**Computed values of Poisson's ratio, lattice parameter c and bulk modulus for crystals of space group Pmm2 that contain germanium**

Below are 9 crystals of space group Pmm2 that contain germanium with their Poisson's ratio, lattice parameter c and bulk modulus. All values are calculated, with PBEsol in VASP.

| crystal | Poisson's ratio | c (Å) | bulk modulus (GPa) |
|---|---|---|---|
| Si7Ge | 0.23 | 5.449 | 91 |
| Si11Ge | 0.23 | 5.444 | 92 |
| SiGe2Sn | 0.24 | 5.851 | 64 |
| SiGe2Pb | 0.26 | 5.989 | 56 |
| TiVGe2 | 0.31 | 5.003 | 149 |
| NiIrSiGe | 0.32 | 5.021 | 202 |
| NiPtSiGe | 0.35 | 4.879 | 172 |
| Ta2SiGe | 0.37 | 5.002 | 188 |
| NiPdSiGe | 0.38 | 4.975 | 163 |

I find that a larger lattice parameter c usually goes with a lower Poisson's ratio here. The tendency does not hold for SiGe2Pb and Si11Ge. The lattice parameter c of SiGe2Pb is larger (5.989 Å against 5.444 Å), but its Poisson's ratio (0.26) is higher than that of Si11Ge (0.23). In lattice parameter c, TiVGe2 and NiPdSiGe are almost equal, at 5.003 Å and 4.975 Å. In Poisson's ratio they are not, at 0.31 and 0.38. I split the table into the 3 crystals that contain nickel and the others. The mean Poisson's ratio is 0.35 for the first group and 0.27 for the second.